## On the formation energy, volume per atom, Debye temperature and Young's modulus of crystals that contain rhodium

For 7 crystals that contain rhodium, the formation energy, volume per atom, Debye temperature and Young's modulus were calculated with PBEsol using the unnamed code, and the results are given in the following table.

```json
[
  {"crystal": "In2Rh (I4/mcm)", "formation energy (eV/atom)": -0.3474, "volume per atom (Å³)": 19.5, "elastic Debye temperature (K)": 261.61, "Young's modulus (GPa)": 110.19},
  {"crystal": "HfAlCoRh (P4mm)", "formation energy (eV/atom)": -0.7146, "volume per atom (Å³)": 14.3, "elastic Debye temperature (K)": 335.21, "Young's modulus (GPa)": 170.34},
  {"crystal": "Zr3Al3PdRh2 (P-62m)", "formation energy (eV/atom)": -0.8483, "volume per atom (Å³)": 17.0, "elastic Debye temperature (K)": 339.53, "Young's modulus (GPa)": 133.43},
  {"crystal": "RhIrMo6 (Pm-3)", "formation energy (eV/atom)": -0.0564, "volume per atom (Å³)": 15.0, "elastic Debye temperature (K)": 412.89, "Young's modulus (GPa)": 298.44},
  {"crystal": "RhIrMo6 (P-4m2)", "formation energy (eV/atom)": -0.0593, "volume per atom (Å³)": 15.0, "elastic Debye temperature (K)": 414.30, "Young's modulus (GPa)": 300.19},
  {"crystal": "TiAlCoRh (P4mm)", "formation energy (eV/atom)": -0.7490, "volume per atom (Å³)": 13.0, "elastic Debye temperature (K)": 443.03, "Young's modulus (GPa)": 196.71},
  {"crystal": "Rh3Mo (Cu3Au type)", "formation energy (eV/atom)": -0.2080, "volume per atom (Å³)": 13.8, "elastic Debye temperature (K)": 515.21, "Young's modulus (GPa)": 428.58}
]
```

A higher Young's modulus was usually found in the crystals whose Debye temperature was higher. One exception was Zr3Al3PdRh2, whose Debye temperature of 339.53 K was higher than the 335.21 K of HfAlCoRh, while its Young's modulus, 133.43 GPa, was lower than that of HfAlCoRh, 170.34 GPa. Averaged over the 3 crystals that contain molybdenum, the Young's modulus was 342.40 GPa, and over the remaining ones 152.67 GPa.